This table holds calculated values of the bulk modulus, volume per atom and maximum zone-centre phonon frequency without LO shift for 19 crystals of space group C222. All calculations used PET-OMat-S and were run in UPET 0.3.1.

```
crystal      bulk modulus (GPa)  volume per atom (Å³)  max. phonon at Γ, no LO shift (cm⁻¹)
ZnCoSn8                   48.11                24.386                                   184
TaVSi4                   178.13                13.817                                   435
HfV2O6                    11.61                20.685                                   955
TaNb2Ge6                 145.69                16.481                                   253
HfTa2Si6                 166.67                15.186                                   386
Ta3Si4As2                162.48                15.431                                   384
Al6AsP5                   79.96                21.297                                   438
AuPdSn8                   49.97                25.700                                   147
AgPdSn8                   45.03                25.819                                   145
In2SbP                    54.63                24.732                                   180
Zr3TaSi8                 131.33                16.146                                   374
GaInSb2                   47.54                26.260                                   149
HfTa2VO8                 153.28                13.482                                   848
TaMo2Si6                 194.32                13.905                                   417
WMo2Si6                  202.84                13.556                                   414
Hf2CoRu3Si4              192.29                15.034                                   503
Cr2WSi6                  210.39                12.548                                   461
Al8Cu3Pt                 102.07                15.351                                   310
Ta2WSi6                  194.59                14.327                                   416
```

At the top of the range in bulk modulus sits Cr2WSi6 with 210.39 GPa, and at the bottom HfV2O6 with 11.61 GPa. In most cases, the crystal with the larger volume per atom has the lower bulk modulus. An example that does not fit is AuPdSn8, whose volume per atom (25.700 Å³) is larger than that of HfV2O6 (20.685 Å³), although its bulk modulus (49.97 GPa) is higher than that of HfV2O6 (11.61 GPa). The tendency also fails for Hf2CoRu3Si4 and HfTa2VO8. Although the volume per atom of Hf2CoRu3Si4 (15.034 Å³) is larger than that of HfTa2VO8 (13.482 Å³), the bulk modulus of Hf2CoRu3Si4 (192.29 GPa) is higher than that of HfTa2VO8 (153.28 GPa).